**Results for crystals of two elements: minimum optical phonon frequency and minimum direct gap**

The minimum optical phonon frequency and minimum direct gap of 14 crystals of two elements were computed at the r2SCAN level with GPAW 26.7.0. The table below gives the results.

| crystal | min. optical phonon at Γ (cm⁻¹) | minimum direct gap (eV) |
|---|---|---|
| SrC2 (C2/c) | 62.3 | 2.86 |
| Si3Sn (P3m1) | 74.0 | 0.38 |
| SiGe (Ama2) | 74.9 | 0.68 |
| Ba2Si (antifluorite) | 77.2 | 0.18 |
| SiGe (Amm2) | 79.9 | 0.73 |
| SiGe5 (Imm2) | 85.5 | 0.91 |
| Si3Ge (P2/m) | 88.0 | 0.83 |
| SiGe2 (Imm2) | 93.3 | 1.32 |
| Si5Ge3 (Cmm2) | 99.2 | 0.61 |
| GeC (P3m1) | 107.1 | 3.53 |
| Mg3As2 (P-3m1) | 113.9 | 1.72 |
| FeSe2 (Pnnm) | 153.0 | 1.29 |
| Mg2Sn (antifluorite) | 194.5 | 2.04 |
| FeSi (P2_13) | 228.2 | 0.34 |

Across the entries, the minimum direct gap and the minimum optical phonon frequency varied without a clear pattern between them. Across the table, the minimum optical phonon frequency ranged from 62.3 cm⁻¹ for SrC2 to 228.2 cm⁻¹ for FeSi.